Density and volume per atom computed for a set of crystals of three elements

Below are calculated density and volume per atom for 8 crystals of three elements. The method throughout is PBE+D3(BJ), and the code is the unnamed code. Keep in mind that the mean atomic mass is fixed by the formula and is not an output of the calculations.

| crystal | density (g/cm³) | volume per atom (Å³) | mean atomic mass (u) |
|---|---|---|---|
| WSeS (Cm) | 8.7 | 18.7 | 98.3 |
| W3MoSe8 (P-6m2) | 8.9 | 19.8 | 106.6 |
| NbTeS (P-6m2) | 6.5 | 21.5 | 84.2 |
| Ta2PdSe5 (Cmcm) | 8.1 | 22.1 | 107.9 |
| Hf3Se2S4 (C2/m) | 6.7 | 22.6 | 91.3 |
| NbPtTe4 (P2/m) | 8.6 | 25.8 | 133.1 |
| Sb2TeS2 (R-3m) | 5.5 | 26.2 | 87.0 |
| Al2BiBr (Cm) | 5.0 | 28.2 | 85.7 |

There is a rough trend in the table: a higher density mostly comes with a smaller volume per atom. Take NbPtTe4 (density 8.6 g/cm³, volume per atom 25.8 Å³) and NbTeS (density 6.5 g/cm³, volume per atom 21.5 Å³). The first has the higher density, but its volume per atom is larger, which goes against the trend. The mean atomic mass of NbPtTe4 is 133.1 u, against 84.2 u for NbTeS. That is why NbPtTe4 is the denser of the two even though its volume per atom is larger, as density is mean atomic mass divided by volume per atom. The 4 crystals that contain selenium have a mean volume per atom of 20.8 Å³. The others average 25.4 Å³. For WSeS the density is 8.7 g/cm³ and the volume per atom is 18.7 Å³. For NbPtTe4 the density is almost the same, 8.6 g/cm³, but the volume per atom is 25.8 Å³.